Here we collect calculated minimum direct gaps for 12 crystals that contain cadmium. The calculations used GLLB-SC and were run in GPAW. Structural relaxation was done beforehand with r2SCAN. No calculation was needed for the mean atomic mass, since it follows from the formula.

| crystal | structure | mean atomic mass (u) | minimum direct gap (eV) |
|---|---|---|---|
| Mg6ZnCdO8 | P2/m | 28.2 | 5.057 |
| MgCdSeS | Pmm2 | 61.9 | 3.155 |
| Zn4CdSe4S | Imm2 | 72.2 | 2.223 |
| ZnCdSeS | Pmm2 | 72.2 | 1.970 |
| MgCd2HgS4 | P3m1 | 72.2 | 1.859 |
| ZnCd3Se4 | P3m1 | 89.8 | 1.461 |
| Cd4TeSeS2 | Amm2 | 90.0 | 1.039 |
| MgZn2CdTe4 | Cm | 97.2 | 2.114 |
| Cd3Te2S | Cm | 104.1 | 0.899 |
| Cd2TeSe | P3m1 | 107.8 | 0.682 |
| ZnCdTe2 | R3m | 108.2 | 1.315 |
| ZnCdTe2 | Pmn2_1 | 108.2 | 1.497 |

Mg6ZnCdO8 has the largest minimum direct gap in the table (5.057 eV), and Cd2TeSe the smallest (0.682 eV). Crystals with a larger minimum direct gap mostly have a lower mean atomic mass, though this is a tendency and not a strict rule. Compare ZnCdTe2 (Pmn2_1) with Cd4TeSeS2. Although ZnCdTe2 (Pmn2_1) has the larger minimum direct gap (1.497 eV versus 1.039 eV), its mean atomic mass of 108.2 u is higher than the 90.0 u of Cd4TeSeS2. The mean minimum direct gap is 3.046 eV for the 4 crystals that contain magnesium and 1.386 eV for all others.